## Computed change in volume per atom, distance to the site's neighbours and substitution energy for point defects in crystals that contain sulfur

The table below lists the change in volume per atom, distance to the site's neighbours and substitution energy of 14 point defects in crystals that contain sulfur, as calculated with PET-MAD-S 1.6+D3(BJ) in UPET 0.3.1.

| crystal | crystal structure | defect | change in volume (%) | mean distance to neighbours (Å) | substitution energy (eV) |
|---|---|---|---|---|---|
| SnS2 | CdI2 type | P-doped, +1.6% biaxial strain in the (0001) plane, cell of 27 atoms | -0.536 | 2.58 | 2.33 |
| Zn6SeS5 | P3m1 | P-doped, cell of 48 atoms | 0.173 | 2.27 | 2.26 |
| WMoSe2S2 | P3m1 | As-doped, cell of 24 atoms | 0.575 | 2.54 | 1.68 |
| WS2 | P6_3/mmc | N-doped, +2% biaxial strain in the (0001) plane, cell of 24 atoms | 0.130 | 2.03 | 1.65 |
| Zn3Cd3TeS5 | P3m1 | Ga-doped, cell of 36 atoms | 0.943 | 2.38 | 1.13 |
| In4TeSe2S | P3m1 | Sn-doped, cell of 32 atoms | 0.228 | 2.70 | 0.97 |
| Mo4Te3Se2S3 | Cm | Bi-doped, cell of 24 atoms | 0.003 | 2.86 | 0.87 |
| HfSnS4 | P2/m | La-doped, +1.5% biaxial strain in the (100) plane, cell of 24 atoms | 1.207 | 2.83 | 0.84 |
| CoAsS | P2_13 | Sb-doped, cell of 24 atoms | 1.989 | 2.42 | 0.69 |
| WMoTeS3 | P3m1 | Se-doped, cell of 24 atoms | 1.129 | 2.53 | 0.52 |
| Mg3Zn3SeS5 | P3m1 | Li-doped, cell of 36 atoms | 0.029 | 2.43 | 0.26 |
| Sn4SeS7 | Cm | Br-doped, cell of 24 atoms | 1.425 | 2.84 | -0.31 |
| Zr3Se4S2 | R3 | Br-doped, cell of 36 atoms | 1.008 | 2.85 | -0.37 |
| Cd5HgS6 | Pm | Al-doped, cell of 24 atoms | -2.153 | 2.30 | -0.77 |

The values did not reveal any clear connection between the change in volume per atom and the substitution energy. No crystal in the table exceeded Sb-doped CoAsS in change in volume per atom (1.989 %), and none fell below Al-doped Cd5HgS6 (-2.153 %). Defect energies were computed for neutral defects, with atoms exchanged against the pure elements.